### Density, volume per atom and density of states near the Fermi level for a set of crystals of space group P3m1

This file holds density, volume per atom and density of states near the Fermi level for 12 crystals of space group P3m1. The values come from r2SCAN calculations run in the unnamed plane-wave code.

```json
[
  {"crystal": "Ga3InSb2As2", "density (g/cm³)": 5.46, "volume per atom (Å³)": 27.3, "DOS within 0.2 eV of the Fermi level (states/eV per atom)": 0.03},
  {"crystal": "In4PN3", "density (g/cm³)": 6.21, "volume per atom (Å³)": 17.8, "DOS within 0.2 eV of the Fermi level (states/eV per atom)": 0.08},
  {"crystal": "AlB3As3N", "density (g/cm³)": 4.49, "volume per atom (Å³)": 13.8, "DOS within 0.2 eV of the Fermi level (states/eV per atom)": 0.11},
  {"crystal": "AuBSe2", "density (g/cm³)": 7.49, "volume per atom (Å³)": 20.3, "DOS within 0.2 eV of the Fermi level (states/eV per atom)": 0.27},
  {"crystal": "TiTaSi2C4", "density (g/cm³)": 5.75, "volume per atom (Å³)": 12.0, "DOS within 0.2 eV of the Fermi level (states/eV per atom)": 0.28},
  {"crystal": "Ti2CoNi2Si4", "density (g/cm³)": 5.16, "volume per atom (Å³)": 13.7, "DOS within 0.2 eV of the Fermi level (states/eV per atom)": 0.28},
  {"crystal": "Ag2AuSb", "density (g/cm³)": 11.12, "volume per atom (Å³)": 20.0, "DOS within 0.2 eV of the Fermi level (states/eV per atom)": 0.32},
  {"crystal": "TaWMo", "density (g/cm³)": 15.56, "volume per atom (Å³)": 16.4, "DOS within 0.2 eV of the Fermi level (states/eV per atom)": 0.44},
  {"crystal": "InNiCu", "density (g/cm³)": 8.83, "volume per atom (Å³)": 14.9, "DOS within 0.2 eV of the Fermi level (states/eV per atom)": 0.49},
  {"crystal": "TiNb2WC4", "density (g/cm³)": 7.59, "volume per atom (Å³)": 12.7, "DOS within 0.2 eV of the Fermi level (states/eV per atom)": 0.53},
  {"crystal": "Ni2CuIr3", "density (g/cm³)": 16.23, "volume per atom (Å³)": 12.9, "DOS within 0.2 eV of the Fermi level (states/eV per atom)": 0.86},
  {"crystal": "ZrCuN2", "density (g/cm³)": 6.36, "volume per atom (Å³)": 11.9, "DOS within 0.2 eV of the Fermi level (states/eV per atom)": 0.94}
]
```

The highest density of states near the Fermi level belongs to ZrCuN2 (0.94 states/eV per atom). The lowest density of states near the Fermi level belongs to Ga3InSb2As2 (0.03 states/eV per atom). The table shows a trend. Where the volume per atom is larger, the density of states near the Fermi level is mostly lower. Compare Ag2AuSb and AlB3As3N. Ag2AuSb has the larger volume per atom, 20.0 Å³ against 13.8 Å³. But its density of states near the Fermi level is higher, 0.32 states/eV per atom against 0.11 states/eV per atom. 3 crystals in the table contain copper. Their mean density of states near the Fermi level is 0.76 states/eV per atom, against 0.26 states/eV per atom for the rest. Compare TiTaSi2C4 (volume per atom 12.0 Å³, density of states near the Fermi level 0.28 states/eV per atom) with ZrCuN2 (volume per atom 11.9 Å³, density of states near the Fermi level 0.94 states/eV per atom). The volume per atom is close, the density of states near the Fermi level is clearly different.